The minimum direct gap and electron affinity given here for 14 sheets that contain bromine were calculated, with HSE06@PBE as the method and GPAW as the code. Before these calculations, the structures had been relaxed with PBE+D3(BJ).

\begin{tabular}{lrrr}
\hline
crystal & form & minimum direct gap (eV) & electron affinity (eV) \\
\hline
MgBr2 & 3 layers & 5.8 & 2.3 \\
CaHBr & 3 layers & 5.5 & 2.1 \\
AlBr3 & 2 layers & 5.1 & 2.8 \\
InBr3 & single layer & 4.1 & 4.1 \\
Mg2SnBr6 & 2 layers & 3.9 & 3.2 \\
SrPbI2Br2 & 2 layers & 3.8 & 3.6 \\
Bi2BrClO2 & single layer & 3.6 & 4.5 \\
SbBr3 & single layer & 3.4 & 3.9 \\
HfBrN & single layer & 3.4 & 3.4 \\
ZrBrN & 2 layers & 3.1 & 3.9 \\
GaAgBr4 & single layer & 2.6 & 4.4 \\
LiInI2Br2 & 2 layers & 2.5 & 4.9 \\
ZnGeBr6 & 2 layers & 2.4 & 5.3 \\
AuBr & 5 layers & 2.4 & 3.4 \\
\hline
\end{tabular}

As a rule, the electron affinity tends to be smaller where the minimum direct gap is larger. Compare Bi2BrClO2 and AuBr: Bi2BrClO2 has a larger minimum direct gap, 3.6 eV against 2.4 eV, and still its electron affinity of 4.5 eV is larger than the 3.4 eV of AuBr. A further exception is InBr3 compared with HfBrN. The minimum direct gap of InBr3 is larger (4.1 eV versus 3.4 eV), while its electron affinity is larger (4.1 eV versus 3.4 eV). ZnGeBr6 has the largest electron affinity in the table, 5.3 eV, and CaHBr the smallest, 2.1 eV.